Here we compare maximum atomic spin moments for 10 crystals that contain oxygen. The values come from calculations with BLYP, run in SIESTA. One column is different. The mean atomic mass comes from the formula, not from the calculations.

```
crystal     structure  max. spin moment of an atom (μB)  mean atomic mass (u)
TiHClO           Pmm2                               1.4                  25.1
TiVO4            Cmmm                               1.0                  27.1
V2CuO6           C2/m                               0.6                  29.0
CaCoO2         P4/mmm                               1.8                  32.8
Mn2CoSnO6          R3                               4.1                  38.4
Zn5CuO6            Cm                               0.0                  40.5
TiTaO4           Cmmm                               0.5                  48.8
HfVO4            Cmmm                               1.0                  48.9
TaFeGePbO6      F-43m                               4.0                  61.3
TaFePb2O6       Fm-3m                               4.0                  74.7
```

At the top of the range is Mn2CoSnO6, with the largest maximum atomic spin moment: 4.1 μB. At the bottom is Zn5CuO6, with 0.0 μB. No clear link between maximum atomic spin moment and mean atomic mass appears here. The 3 crystals that contain tantalum have a mean maximum atomic spin moment of 2.8 μB. The others average 1.4 μB.